The effective hole mass and band gap shown in the table for 9 crystals of three elements are not measured but computed, using PBEsol+D3(BJ) as implemented in GPAW. Before these calculations, the crystal structures had been relaxed with a different method, namely PBE+D3(BJ).

| crystal | structure | hole mass (mₑ) | band gap (eV) |
|---|---|---|---|
| Cd2HgCl6 | C2/m | 1.5 | 2.52 |
| ZnSnO2 | P4/nmm | 0.6 | 1.21 |
| In2SeS | P-6m2 | 0.1 | 0.40 |
| Bi2Te2S | R3m | 0.2 | 0.52 |
| Sn2SeS3 | P3m1 | 0.6 | 0.55 |
| Sn4SeS7 | P3m1 | 0.6 | 0.51 |
| ZnSiN2 | R3m | 0.6 | 0.70 |
| Sn3SeS5 | P3m1 | 0.5 | 0.71 |
| Sb3AsO6 | P2_1 | 1.4 | 2.87 |

The table suggests that the effective hole mass follows the band gap in the same direction, so that a larger band gap generally goes along with a larger effective hole mass. A counterexample is provided by Sn3SeS5, whose band gap of 0.71 eV is larger than the 0.51 eV of Sn4SeS7, while its effective hole mass (0.5 mₑ) is nevertheless smaller than the 0.6 mₑ of Sn4SeS7.